# Computed volume per atom and bulk modulus in crystals that contain hafnium

We calculated the volume per atom and bulk modulus of 11 crystals that contain hafnium with SevenNet-l3i5 in SevenNet 0.13.0 and give the results in the table.

```
crystal        structure  volume per atom (Å³)  bulk modulus (GPa)
Hf4V2C3N3             Pm                 11.07               246.5
Zr4HfN5             C2/m                 12.16               243.7
Hf2TaWO8            Cmm2                 12.65               211.0
ZrHfGe2O8            P-1                 11.30               201.1
HfTiSn2O8           C2/m                 12.19               189.7
ZrHf3N2               Cc                 15.76               176.0
Hf4AlN3         P6_3/mmc                 13.90               175.1
SrCaHf2O4F4           Pm                 13.03               121.3
HfCd2O4             Pbam                 13.38               109.8
ZrHfTi2Pb4O12       I4mm                 14.15                89.7
ZrHf4SnO12          I222                 25.19                62.0
```

Sorting by volume per atom roughly sorts by bulk modulus as well, but in the opposite direction. Compare ZrHf3N2 and HfCd2O4: the volume per atom is 15.76 Å³ for ZrHf3N2 and 13.38 Å³ for HfCd2O4, while the bulk modulus is 176.0 GPa and 109.8 GPa. So here the larger volume per atom goes with the higher bulk modulus.